### Table of density, maximum zone-centre phonon frequency without LO shift and mean nearest-neighbour distance for crystals of space group P6_3/mmc

The table lists the density, maximum zone-centre phonon frequency without LO shift and mean nearest-neighbour distance of 15 crystals of space group P6_3/mmc, calculated with PBE in CP2K. Unlike the other columns, the mean atomic mass comes from the formula alone.

| crystal | density (g/cm³) | mean atomic mass (u) | max. phonon at Γ, no LO shift (cm⁻¹) | mean nearest-neighbour distance (Å) |
|---|---|---|---|---|
| LaLuO3 | 7.3 | 72.38 | 578.0 | 2.2398 |
| ScInS3 | 3.6 | 51.19 | 396.8 | 2.5533 |
| Ti3Al | 4.2 | 42.65 | 306.2 | 2.8263 |
| MoN2 | 7.2 | 41.32 | 1104.8 | 1.6254 |
| Ba3BiN | 5.8 | 127.00 | 429.5 | 2.9698 |
| AuCl | 6.4 | 116.21 | 77.9 | 2.4880 |
| Ba3BiAs | 5.1 | 139.18 | 198.8 | 3.3206 |
| InCuO2 | 6.0 | 52.59 | 673.0 | 1.9544 |
| AlInO3 | 5.6 | 37.96 | 747.5 | 1.9605 |
| WP2 | 8.1 | 81.93 | 549.9 | 2.2664 |
| C | 3.5 | 12.01 | 1307.0 | 1.5446 |
| WN2 | 12.2 | 70.62 | 1095.4 | 1.6409 |
| TaGe | 9.5 | 126.79 | 290.4 | 2.5586 |
| CaAuAs | 7.5 | 103.99 | 212.3 | 2.8032 |
| Hf2S | 11.0 | 129.68 | 309.5 | 2.6273 |

The mean nearest-neighbour distance mostly falls as the maximum zone-centre phonon frequency without LO shift rises: a higher maximum zone-centre phonon frequency without LO shift tends to mean a smaller mean nearest-neighbour distance. Against this tendency, Ba3BiN has a higher maximum zone-centre phonon frequency without LO shift than AuCl (429.5 cm⁻¹ against 77.9 cm⁻¹) and yet a larger mean nearest-neighbour distance (2.9698 Å against 2.4880 Å).